The volume per atom, band gap, elastic constant C11 and linear thermal expansion coefficient at 300 K of crystals that contain oxygen

This table covers 10 crystals that contain oxygen. Their volume per atom, band gap, elastic constant C11 and linear thermal expansion coefficient at 300 K were obtained from calculations with PBEsol in Quantum ESPRESSO 7.5.

\begin{tabular}{lrrrr}
\hline
crystal & volume per atom (Å³) & band gap (eV) & C11 (GPa) & linear thermal expansion at 300 K (×10⁻⁶/K) \\
\hline
KScO2 (R-3m) & 13.4 & 3.6 & 232.8 & 12 \\
RuO2 (rutile) & 10.3 & 0.0 & 314.7 & 3 \\
SrAgO2 (P4/mmm) & 14.5 & 0.0 & 285.7 & 17 \\
OsO2 (rutile) & 10.6 & 0.0 & 333.0 & 2 \\
CaSb2O6 (P-31m) & 13.5 & 2.8 & 244.1 & 7 \\
Cs2HgO2 (I4/mmm) & 27.5 & 2.2 & 29.4 & 31 \\
CdO (rock salt) & 13.0 & 0.0 & 214.7 & 13 \\
MgO (zinc blende) & 12.0 & 3.5 & 145.6 & 5 \\
ZnSiO3 (R-3) & 9.0 & 3.9 & 432.5 & 8 \\
Rb3TaO8 (I-42m) & 16.5 & 3.2 & 76.3 & 37 \\
\hline
\end{tabular}

A larger volume per atom tends to go with a larger linear thermal expansion coefficient at 300 K, although not in every case. OsO2 has a larger volume per atom than ZnSiO3 (10.6 Å³ against 9.0 Å³), yet its linear thermal expansion coefficient at 300 K is smaller, at 2 ×10⁻⁶/K against 8 ×10⁻⁶/K. Among the crystals listed, Rb3TaO8 has the largest linear thermal expansion coefficient at 300 K, at 37 ×10⁻⁶/K, and OsO2 the smallest linear thermal expansion coefficient at 300 K, at 2 ×10⁻⁶/K.